**Calculated band gap and effective electron mass of crystals of space group Pm**

Calculations with SIESTA at the LDA level furnish the band gap and effective electron mass of the 9 crystals of space group Pm collected in the following table. The geometries used here are those obtained from an earlier relaxation with PBEsol. The mean atomic mass requires no calculation, being determined by the composition.

| crystal | band gap (eV) | mean atomic mass (u) | electron mass (mₑ) |
|---|---|---|---|
| AlB3N4 | 2.59 | 14.4 | 0.627 |
| ZrSi2Ge3N8 | 2.22 | 34.1 | 0.400 |
| YAlGa2N4 | 1.34 | 38.9 | 0.192 |
| Si2PbN4 | 0.88 | 45.6 | 0.368 |
| Ba2Sc4ZrHfO12 | 3.28 | 45.8 | 1.374 |
| Al3GaInAs2P3 | 0.96 | 50.8 | 0.140 |
| Al2In2SbAsP2 | 0.36 | 67.8 | 0.082 |
| Ga6In6SbAs2P9 | 0.31 | 69.1 | 0.045 |
| MgHgSe2 | 0.48 | 95.7 | 0.070 |

The effective electron mass ranges from 0.045 mₑ for Ga6In6SbAs2P9 to 1.374 mₑ for Ba2Sc4ZrHfO12. On the whole, crystals with a larger band gap also have a larger effective electron mass, though the tendency is not without exceptions.

Compare YAlGa2N4 with Si2PbN4. With 1.34 eV against 0.88 eV, YAlGa2N4 has a larger band gap, yet its effective electron mass of 0.192 mₑ is smaller than the 0.368 mₑ of Si2PbN4. A mean effective electron mass of 0.089 mₑ is found for the 3 crystals that contain indium, and one of 0.505 mₑ for the remaining crystals.